### Screening films that contain antimony by ionisation energy and minimum direct gap

This screening covered 6 films that contain antimony. Their ionisation energy and minimum direct gap were computed with PBE+D3 in SIESTA 5.4.2 and are collected in the table. The atomic positions and cell shapes had already been relaxed with PBE, not with the method used for these calculations.

| crystal | crystal structure | film | ionisation energy (eV) | minimum direct gap (eV) |
|---|---|---|---|---|
| Na6BiSb(11-20) | P-6m2 | 10.9 Å | 2.99 | 0.365 |
| Al2Ga2InSb5(11-20) | R3m | 4.5 Å | 4.81 | 1.458 |
| AlGa3Sb2As2(11-20) | P3m1 | 6.3 Å | 4.91 | 0.535 |
| InBSbP(11-20) | P3m1 | 3.9 Å | 4.99 | 1.033 |
| Al4BiSbAs2(11-20) | R3m | 4.3 Å | 5.05 | 1.817 |
| Al2In3SbAs4(11-20) | R3m | 4.3 Å | 5.18 | 1.753 |

In this set, a higher ionisation energy generally comes with a larger minimum direct gap, although the relation is not strict. Compare AlGa3Sb2As2(11-20) and Al2Ga2InSb5(11-20). The ionisation energy of AlGa3Sb2As2(11-20) (4.91 eV) is higher than that of Al2Ga2InSb5(11-20) (4.81 eV), but the minimum direct gap of AlGa3Sb2As2(11-20) (0.535 eV) is smaller than that of Al2Ga2InSb5(11-20) (1.458 eV).